**Table of density, elastic constant C33 and elastic constant C12 for crystals of space group P3m1 that contain iridium**

The table lists the density, elastic constant C33 and elastic constant C12 of 7 crystals of space group P3m1 that contain iridium, calculated with SevenNet-l3i5 in SevenNet 0.13.0.

| crystal | density (g/cm³) | C33 (GPa) | C12 (GPa) |
|---|---|---|---|
| Al3CuIr | 7.2 | 283 | 110 |
| AlCoCuIr | 10.9 | 289 | 168 |
| CoCuAgIr | 12.6 | 266 | 175 |
| CoNiCuIr | 12.6 | 249 | 192 |
| CoCuRhIr | 13.2 | 256 | 192 |
| Co2RhIr | 13.4 | 480 | 225 |
| CoIrRu | 14.6 | 419 | 260 |

Crystals with a higher elastic constant C12 mostly have a higher density as well. The density ranges from 7.2 g/cm³ for Al3CuIr to 14.6 g/cm³ for CoIrRu.